For 11 silicon interstitials, the defect formation energy and maximum shift of a host atom were calculated with PET-OMat-S in UPET. The values are given below.

| crystal | crystal structure | defect | defect formation energy (eV) | max. shift of a host atom (Å) |
|---|---|---|---|---|
| Si4Ge | R3m | Si interstitial, cell of 41 atoms | 3.5 | 0.1 |
| Zn2SiSnO6 | R3 | Si interstitial, cell of 41 atoms | 3.3 | 1.0 |
| NiSi3P4 | I-42m | Si interstitial, cell of 33 atoms | 3.0 | 1.6 |
| SiSn | P3m1 | Si interstitial, cell of 25 atoms | 2.9 | 1.5 |
| Co3NiSi8 | Cmmm | Si interstitial, cell of 25 atoms | 2.9 | 1.8 |
| Pt2SiGe | Pm | Si interstitial, cell of 33 atoms | 2.8 | 1.5 |
| Si13Sn | R3m | Si interstitial, cell of 43 atoms | 2.7 | 1.4 |
| MgAg2SiS4 | I-4 | Si interstitial, cell of 33 atoms | 2.5 | 1.6 |
| BaSi2 | CdI2 type | Si interstitial, cell of 55 atoms | 2.4 | 0.7 |
| Pd2Si | I4/mmm | Si interstitial, +1.5% biaxial strain in the (001) plane, cell of 25 atoms | 1.4 | 0.1 |
| V2Co3Si4 | P-3m1 | Si interstitial, cell of 37 atoms | -1.8 | 2.3 |

Sorting by the maximum shift of a host atom gives no clear ordering of the defect formation energy.

Only neutral defects were considered, and atoms were taken as exchanged with the pure elements.